The transverse speed of sound, elastic constant C12 and elastic constant C13 of crystals of space group I-4m2 from calculation

Each row of the table is one of 9 crystals of space group I-4m2. The columns give the transverse speed of sound, elastic constant C12 and elastic constant C13. All entries were obtained with PET-OMat-S in UPET.

```
crystal    transverse speed of sound (km/s)  C12 (GPa)  C13 (GPa)
Hf2TiSiO8                             3.394       88.8     138.64
Ga2InP3                               3.087       26.1      51.30
Cd2HgSe2S                             1.619       25.5      39.78
Ga2InAs3                              2.458       22.2      40.56
Si6PbC7                               5.616       21.8     111.22
LaEuP2O8                              2.901       21.6      72.66
In3Sb2P                               2.068       17.8      31.96
Ga2InBi3                              1.504       16.2      26.92
Ga2InSb3                              2.054       15.9      30.64
```

The transverse speed of sound and the elastic constant C13 tend to rise together. This holds for most, though not necessarily all, entries. Ga2InP3 does not fit this pattern when set beside LaEuP2O8. Its transverse speed of sound is higher, 3.087 km/s against 2.901 km/s. Its elastic constant C13 is lower, 51.30 GPa against 72.66 GPa. The series Ga2InP3 3.087 km/s, Ga2InAs3 2.458 km/s, Ga2InSb3 2.054 km/s, Ga2InBi3 1.504 km/s differs in one element only. That element moves down its group, and the transverse speed of sound drops with each step.